Below are 11 crystals that contain vanadium. Their degree of spin polarisation near the Fermi level, volume per atom and Fermi velocity were calculated with PBEsol. The program was VASP.

```
crystal           degree of spin polarisation (%)  volume per atom (Å³)  mean Fermi velocity (×10⁵ m/s)
NaVSeO (Pmm2)                                99.9                18.892                           2.640
HfVFe2 (Heusler)                             60.1                13.112                           2.605
TiVFe2 (P4/mmm)                              58.5                11.880                           2.492
V2SbTe (P-6m2)                               39.5                20.064                           2.470
ZrVGe2 (P4/mmm)                              31.9                17.760                           2.493
TaVP2 (P4/mmm)                               28.9                14.918                           3.856
VCo2Ge (Heusler)                             19.9                11.518                           1.620
V2FeAu (P4/mmm)                              14.1                13.378                           2.447
ScVCu2 (P4/mmm)                              13.4                14.578                           2.492
VMnBiAs (P3m1)                                6.0                18.039                           2.236
Hf2VNi (P4/mmm)                               1.7                16.145                           3.126
```

Sort the crystals by degree of spin polarisation near the Fermi level. The Fermi velocity then follows no clear trend. NaVSeO has the highest degree of spin polarisation near the Fermi level, with 99.9 %. Hf2VNi has the lowest, with 1.7 %.